## A table of density and volume per atom for crystals of four elements

The following table gives 17 crystals of four elements together with their density and volume per atom, as obtained from PBE calculations run in VASP 6.6.1. The mean atomic mass, by contrast, is not a result of the calculations. It can be found from the formula. These results do not show that every crystal listed can be made. Some of them have so far existed only on paper.

<table>
<tr><th>crystal</th><th>mean atomic mass (u)</th><th>density (g/cm³)</th><th>volume per atom (Å³)</th></tr>
<tr><td>Ba2NaLiH6 (Fm-3m)</td><td>31</td><td>3.65</td><td>14.1</td></tr>
<tr><td>Sc2TaNbO8 (C2)</td><td>41</td><td>6.02</td><td>11.3</td></tr>
<tr><td>Co2NiPdO4 (P2/m)</td><td>43</td><td>7.11</td><td>10.1</td></tr>
<tr><td>Ti2CoNiSi2 (P2_1/m)</td><td>45</td><td>5.68</td><td>13.1</td></tr>
<tr><td>Ba3HfTi2O9 (P4/mmm)</td><td>55</td><td>6.75</td><td>13.6</td></tr>
<tr><td>ZrZnSeC (P3m1)</td><td>62</td><td>5.13</td><td>20.0</td></tr>
<tr><td>TiMn2Co4Sb (P4/nmm)</td><td>64</td><td>8.21</td><td>13.0</td></tr>
<tr><td>NiPdSiGe (Pmn2_1)</td><td>66</td><td>7.63</td><td>14.5</td></tr>
<tr><td>Al2Sb4As3P3 (P3m1)</td><td>72</td><td>3.79</td><td>31.4</td></tr>
<tr><td>Ga4In4As5N3 (P3m1)</td><td>72</td><td>5.53</td><td>21.7</td></tr>
<tr><td>ZrHfCN (Cm)</td><td>74</td><td>9.93</td><td>12.4</td></tr>
<tr><td>Al2Ga3Sb3As2 (R3m)</td><td>78</td><td>4.73</td><td>27.3</td></tr>
<tr><td>HfNbPb2O6 (P4/mmm)</td><td>78</td><td>9.29</td><td>14.0</td></tr>
<tr><td>Hf2CoRu2Si4 (Imm2)</td><td>81</td><td>8.51</td><td>15.8</td></tr>
<tr><td>Ta2PIN2 (Pc)</td><td>91</td><td>7.29</td><td>20.8</td></tr>
<tr><td>Cd2HgSe2S (Imm2)</td><td>103</td><td>5.90</td><td>28.8</td></tr>
<tr><td>AlIn3Bi2As2 (Cm)</td><td>117</td><td>5.95</td><td>32.8</td></tr>
</table>

If you sort the table by mean atomic mass, you will find that a higher mean atomic mass generally means a larger volume per atom. One exception is worth pointing out: ZrHfCN has a higher mean atomic mass than Ba2NaLiH6 (74 u against 31 u), but its volume per atom is smaller, 12.4 Å³ compared with 14.1 Å³.